### The maximum atomic spin moment, density of states near the Fermi level and defect formation energy of point defects in crystals that contain vanadium

The table below gives the maximum atomic spin moment, density of states near the Fermi level and defect formation energy of 10 point defects in crystals that contain vanadium. All values come from PBEsol calculations carried out in VASP.

```json
[
  {"crystal": "VAlHN2", "crystal structure": "P-6m2", "defect": "V vacancy, +2% biaxial strain in the (0001) plane, cell of 34 atoms", "max. spin moment of an atom (μB)": 0.000, "DOS within 0.4 eV of the Fermi level (states/eV per atom)": 0.22, "defect formation energy (eV)": 6.2},
  {"crystal": "NbVO4", "crystal structure": "Imm2", "defect": "V vacancy, cell of 23 atoms", "max. spin moment of an atom (μB)": 1.031, "DOS within 0.4 eV of the Fermi level (states/eV per atom)": 0.31, "defect formation energy (eV)": 2.8},
  {"crystal": "NbV3O8", "crystal structure": "Cmmm", "defect": "V vacancy (site 2 of 2), cell of 23 atoms", "max. spin moment of an atom (μB)": 0.701, "DOS within 0.4 eV of the Fermi level (states/eV per atom)": 0.34, "defect formation energy (eV)": 4.6},
  {"crystal": "Hf2NbVO8", "crystal structure": "Cmm2", "defect": "O vacancy (site 2 of 4), cell of 23 atoms", "max. spin moment of an atom (μB)": 2.185, "DOS within 0.4 eV of the Fermi level (states/eV per atom)": 0.36, "defect formation energy (eV)": 6.0},
  {"crystal": "TaNbVN3", "crystal structure": "P3m1", "defect": "V vacancy, cell of 23 atoms", "max. spin moment of an atom (μB)": 0.392, "DOS within 0.4 eV of the Fermi level (states/eV per atom)": 0.36, "defect formation energy (eV)": 4.5},
  {"crystal": "VCrO3", "crystal structure": "R3c", "defect": "Cr vacancy, cell of 39 atoms", "max. spin moment of an atom (μB)": 2.515, "DOS within 0.4 eV of the Fermi level (states/eV per atom)": 0.40, "defect formation energy (eV)": 1.4},
  {"crystal": "TaNbV2O8", "crystal structure": "Cmm2", "defect": "Nb-on-V antisite (site 2 of 2), cell of 24 atoms", "max. spin moment of an atom (μB)": 1.847, "DOS within 0.4 eV of the Fermi level (states/eV per atom)": 0.41, "defect formation energy (eV)": 0.1},
  {"crystal": "ZrVAl6", "crystal structure": "P4/mmm", "defect": "Al-on-V antisite, cell of 32 atoms", "max. spin moment of an atom (μB)": 1.158, "DOS within 0.4 eV of the Fermi level (states/eV per atom)": 0.51, "defect formation energy (eV)": 0.7},
  {"crystal": "ScV4N5", "crystal structure": "P4/mmm", "defect": "N vacancy (4-fold site), cell of 29 atoms", "max. spin moment of an atom (μB)": 0.102, "DOS within 0.4 eV of the Fermi level (states/eV per atom)": 0.57, "defect formation energy (eV)": 3.3},
  {"crystal": "VAlFeCo", "crystal structure": "F-43m", "defect": "Co vacancy, cell of 31 atoms", "max. spin moment of an atom (μB)": 0.544, "DOS within 0.4 eV of the Fermi level (states/eV per atom)": 0.79, "defect formation energy (eV)": 1.2}
]
```

Among these crystals, the V vacancy in VAlHN2 has the highest defect formation energy, 6.2 eV, and the Nb-on-V antisite in TaNbV2O8 the lowest, 0.1 eV. On the whole, the density of states near the Fermi level falls as the defect formation energy rises, although the trend admits exceptions.

Compare the O vacancy in Hf2NbVO8 with the V vacancy in NbVO4. The defect formation energy of the O vacancy in Hf2NbVO8 is higher (6.0 eV against 2.8 eV), while its density of states near the Fermi level is higher (0.36 states/eV per atom against 0.31 states/eV per atom). Likewise, the N vacancy in ScV4N5 reaches a higher defect formation energy than the Cr vacancy in VCrO3 (3.3 eV versus 1.4 eV) and still has a higher density of states near the Fermi level, with 0.57 states/eV per atom against 0.40 states/eV per atom. The mean defect formation energy is 4.7 eV among the 3 crystals that contain nitrogen and 2.4 eV among the others.

Each defect is neutral, and its energy counts atoms as exchanged with the pure elements.